A look at effective electron mass and minimum direct gap in single layers

For 9 single layers, the effective electron mass and minimum direct gap listed here come from calculations with PBEsol, carried out in VASP 6.6.1. The geometry of each crystal came from an earlier relaxation with PBE, a method other than the one used for the values here.

\begin{tabular}{lrr}
\hline
crystal & electron mass (mₑ) & minimum direct gap (eV) \\
\hline
GaS & 0.32 & 2.2 \\
GaSe & 0.25 & 1.8 \\
ZrSn3S8 & 0.36 & 1.1 \\
ScGeSbTe4 & 0.44 & 0.7 \\
Sn3Se5S & 0.33 & 1.1 \\
BiSbTe2Se & 0.09 & 1.0 \\
Zr3Se5S & 0.38 & 1.2 \\
GaTe & 0.27 & 1.3 \\
InGeSbTe4 & 0.24 & 0.7 \\
\hline
\end{tabular}

No consistent relation between the effective electron mass and the minimum direct gap emerges from these values. Taken as a group, the 4 crystals that contain sulfur reach an average effective electron mass of 0.35 mₑ, whereas the rest average 0.26 mₑ. The largest effective electron mass in the table belongs to ScGeSbTe4, at 0.44 mₑ, while BiSbTe2Se sits at the other end with 0.09 mₑ.